# Calculated change in volume per atom and distance to the site's neighbours for point defects in crystals that contain nitrogen

Each row below is one of 10 point defects in crystals that contain nitrogen, with its change in volume per atom and distance to the site's neighbours as calculated by the chgnet package using CHGNet 0.3.0.

| crystal | crystal structure | defect | change in volume (%) | mean distance to neighbours (Å) |
|---|---|---|---|---|
| CaGaN | P4/nmm | 25% Zn | -0.3 | 1.9024 |
| Ti8Al4CN3 | P-3m1 | 11.1% O | -0.1 | 2.1125 |
| Al3Ga2InN6 | Cm | O-doped, cell of 36 atoms | 0.1 | 2.0851 |
| Fe3N | P6_322 | 16.7% C | 0.2 | 1.9115 |
| Ti3NbN4 | R-3m | Hf-doped, cell of 32 atoms | 0.5 | 2.2104 |
| MgGeN2 | P3m1 | C-doped, +1.6% biaxial strain in the (0001) plane, cell of 36 atoms | 0.9 | 1.8448 |
| Ti2CN | R-3m | 25% Mo | 1.2 | 2.1967 |
| Li5TiAs2N | P4/mmm | Zr-doped, cell of 36 atoms | 4.1 | 2.1892 |
| InBPN | P3m1 | 25% Sn | 6.7 | 2.3981 |
| Y3ScAl4In4N12 | P3m1 | S-doped, cell of 24 atoms | 7.7 | 2.5678 |

Among the crystals in the table, S-doped Y3ScAl4In4N12 has the largest distance to the site's neighbours at 2.5678 Å, and C-doped MgGeN2 has the smallest at 1.8448 Å. On the whole, distance to the site's neighbours and change in volume per atom rise together here: a larger distance to the site's neighbours usually comes with a larger change in volume per atom. One exception is Ti8Al4CN3 with 11.1% O. Its distance to the site's neighbours is larger than that of C-doped MgGeN2 (2.1125 Å against 1.8448 Å), yet its change in volume per atom is smaller (-0.1 % against 0.9 %). Hf-doped Ti3NbN4 and Zr-doped Li5TiAs2N also go against the tendency: Hf-doped Ti3NbN4 has the larger distance to the site's neighbours of the two (2.2104 Å against 2.1892 Å), yet its change in volume per atom is smaller (0.5 % against 4.1 %). Similar distance to the site's neighbours does not guarantee similar change in volume per atom: Hf-doped Ti3NbN4 has 2.2104 Å and 0.5 %, while Zr-doped Li5TiAs2N has 2.1892 Å and 4.1 %. Of the crystals in the table, 3 contain indium. Their mean distance to the site's neighbours is 2.3503 Å, while the rest average 2.0525 Å.